Computed change in volume per atom, distance to the site's neighbours and maximum gap near the Fermi level across point defects in crystals that contain gallium

For 14 point defects in crystals that contain gallium, change in volume per atom, distance to the site's neighbours and maximum gap near the Fermi level were calculated with the unnamed plane-wave code at the r2SCAN level, and the results are collected below.

\begin{tabular}{lrrrrr}
\hline
crystal & crystal structure & defect & change in volume (\%) & mean distance to neighbours (Å) & max. gap near the Fermi level (eV) \\
\hline
AlGaInP3 & P3m1 & Hg-doped, cell of 24 atoms & 1.4 & 2.534 & 1.348 \\
AlGa2In3N6 & Cm & Pb-doped, cell of 36 atoms & 1.4 & 2.199 & 0.768 \\
MnGa2Se4 & I-4 & 25\% Ge & 1.1 & 2.534 & 0.224 \\
GaAlP2 & P3m1 & Mg-doped, cell of 36 atoms & 0.9 & 2.492 & 1.856 \\
Ga2InP3 & I-4m2 & Sn-doped, cell of 30 atoms & 0.9 & 2.538 & 1.517 \\
AlGa2N3 & R3 & Ge-doped, cell of 48 atoms & 0.8 & 1.910 & 2.930 \\
GaAgO2 & R-3m & 7.69\% Hg & 0.8 & 2.219 & 0.773 \\
GaN & wurtzite & 2.78\% Re & 0.6 & 2.024 & 2.395 \\
AlGa3P2N2 & Cm & C-doped, cell of 32 atoms & 0.2 & 1.989 & 0.628 \\
GaIn3AsP3 & Cm & Cd-doped, cell of 32 atoms & -0.2 & 2.553 & 0.787 \\
Ga4CdSb4Se & R3m & As-doped, cell of 40 atoms & -0.2 & 2.530 & 0.450 \\
AlGa2InAs4 & P-4m2 & Ge-doped, cell of 32 atoms & -0.3 & 2.515 & 0.679 \\
GaBiTeO6 & P312 & Al-doped, cell of 54 atoms & -0.5 & 1.916 & 2.884 \\
AlGa3Sb2P2 & Cm & Se-doped, cell of 32 atoms & -0.9 & 2.588 & 0.347 \\
\hline
\end{tabular}

Here, change in volume per atom seems unrelated to maximum gap near the Fermi level. For GaAgO2 with 7.69% Hg and Cd-doped GaIn3AsP3, the maximum gap near the Fermi level is about the same (0.773 eV, 0.787 eV), while the change in volume per atom differs clearly (0.8 %, -0.2 %).